The table below collects the static permittivity, Poisson's ratio, electronic permittivity and effective hole mass of 8 crystals that contain scandium, all of them calculated with PBEsol in VASP.

| crystal | structure | static relative permittivity | Poisson's ratio | electronic relative permittivity | hole mass (mₑ) |
|---|---|---|---|---|---|
| MgSc4CdO8 | F-43m | 15.73 | 0.315 | 4.316 | 1.1 |
| LaSc2AlO6 | R3 | 22.84 | 0.284 | 4.747 | 2.1 |
| ScAl2GaN4 | Pm | 10.53 | 0.304 | 5.565 | 3.1 |
| Na3Sc2InS6 | C2/m | 15.79 | 0.247 | 6.290 | 0.5 |
| Sc5AlN6 | R32 | 110.99 | 0.317 | 7.376 | 0.4 |
| ScAlIn2N4 | Cm | 43.50 | 0.255 | 8.548 | 0.7 |
| Sc2AlGaS6 | R3 | 24.25 | 0.358 | 9.148 | 0.4 |
| ScCuS2 | P3m1 | 19.94 | 0.316 | 10.992 | 0.4 |

A tendency can be seen between the two properties, in that a larger effective hole mass usually comes with a lower electronic permittivity. The tendency does not hold everywhere. Compared with MgSc4CdO8, ScAl2GaN4 has the larger effective hole mass (3.1 mₑ against 1.1 mₑ) but an electronic permittivity that is higher, 5.565 against 4.316. Averaged over the 3 crystals that contain sulfur, the effective hole mass comes to 0.4 mₑ, compared with 1.5 mₑ for the remainder.